### Computed gap between filled and empty levels and substitution energy for a set of lead-doped crystals that contain oxygen

This table lists 7 lead-doped crystals that contain oxygen together with their gap between filled and empty levels and substitution energy, each computed with PBE as implemented in SIESTA.

```
crystal     crystal structure                      defect  gap between filled and empty levels (eV)  substitution energy (eV)
Ba3Zr2HfO9             P4/mmm  Pb-doped, cell of 30 atoms                                      3.28                      4.42
BaSrIn2O5                  Cc  Pb-doped, cell of 36 atoms                                      1.35                      4.03
ScB3O6                     C2  Pb-doped, cell of 40 atoms                                      0.17                      7.47
ScInO3                    R3c  Pb-doped, cell of 40 atoms                                      0.13                      2.10
Li2HfWO6                   R3  Pb-doped, cell of 40 atoms                                      0.00                      4.16
AlBi3O6                    R3  Pb-doped, cell of 30 atoms                                      0.00                      0.86
AlGa3O6                    R3  Pb-doped, cell of 40 atoms                                      0.00                      7.48
```

For the crystals listed, knowledge of the gap between filled and empty levels gives little indication of the substitution energy.